### Computed density of states near the Fermi level, formation energy and density across crystals that contain phosphorus

Below are 9 crystals that contain phosphorus with their density of states near the Fermi level, formation energy and density, as calculated using GPAW with PBEsol.

| crystal | structure | DOS within 0.2 eV of the Fermi level (states/eV per atom) | formation energy (eV/atom) | density (g/cm³) |
|---|---|---|---|---|
| Hf2PC | R-3m | 0.299 | -1.133 | 11.20 |
| Ru2AsP | Pmn2_1 | 0.587 | -0.439 | 9.10 |
| HfRuP | P-62m | 0.592 | -1.142 | 11.70 |
| CdGeP2 | R3m | 0.259 | 0.037 | 4.51 |
| InCd2PO2 | I4/mmm | 0.110 | -0.512 | 6.54 |
| Mn2PI | P3m1 | 0.838 | 0.221 | 4.88 |
| GeP3 | R-3m | 0.217 | -0.058 | 4.03 |
| LaRu2P2 | I4/mmm | 0.494 | -1.079 | 7.83 |
| TaNbAsP | Imm2 | 0.152 | -0.875 | 9.67 |

By and large, density decreases as formation energy increases across these crystals. Compare Mn2PI with GeP3. The formation energy of Mn2PI is higher (0.221 eV/atom against -0.058 eV/atom), yet its density (4.88 g/cm³) is higher than that of GeP3 (4.03 g/cm³). For the 3 entries that contain ruthenium, the mean density comes to 9.54 g/cm³. For the rest it is 6.80 g/cm³.